Table of maximum gap near the Fermi level, distance to the site's neighbours and change in volume per atom for point defects in crystals that contain phosphorus

Calculated values of maximum gap near the Fermi level, distance to the site's neighbours and change in volume per atom are given for 11 point defects in crystals that contain phosphorus. All calculations were carried out in GPAW 26.7.0 at the PBEsol level.

```
crystal    crystal structure                                                                defect  max. gap near the Fermi level (eV)  mean distance to neighbours (Å)  change in volume (%)
In4AsP3                I-42m                                            Te-doped, cell of 32 atoms                                 0.2                           2.8478                 2.976
Na3P                P6_3/mmc                                            Te-doped, cell of 24 atoms                                 0.2                           3.2359                 5.862
Al2InAsP2               P3m1                                             S-doped, cell of 24 atoms                                 0.4                           2.4610                -0.390
AlInP2                 P-4m2                                                                25% Sn                                 0.6                           2.5731                 0.729
AlInAsP                  R3m  Sn-doped, −1.5% biaxial strain in the (0001) plane, cell of 28 atoms                                 0.6                           2.5778                 0.598
SrZn2P2                P-3m1                                            Al-doped, cell of 30 atoms                                 0.6                           2.4106                 0.402
CdP2                  I4_122                                            Cu-doped, cell of 24 atoms                                 0.6                           2.3650                -3.168
CdHgPI                  Pmm2                                                                25% Al                                 0.8                           2.3641                -1.417
Al3AsP2                 C222                                                                25% Se                                 1.1                           2.5325                 1.332
Al2AsP                  P3m1                                            Sn-doped, cell of 36 atoms                                 1.2                           2.5978                 1.226
GaP              zinc blende                                                              6.25% Ge                                 1.3                           2.4088                 0.724
```

Crystals with a larger distance to the site's neighbours tend to have a larger change in volume per atom as well. One deviation is found for S-doped Al2InAsP2 and GaP with 6.25% Ge. The distance to the site's neighbours is 2.4610 Å for S-doped Al2InAsP2 and 2.4088 Å for GaP with 6.25% Ge, while the change in volume per atom is -0.390 % and 0.724 %, so the change in volume per atom of S-doped Al2InAsP2 is smaller despite its larger distance to the site's neighbours. The change in volume per atom ranges from -3.168 % for Cu-doped CdP2 to 5.862 % for Te-doped Na3P.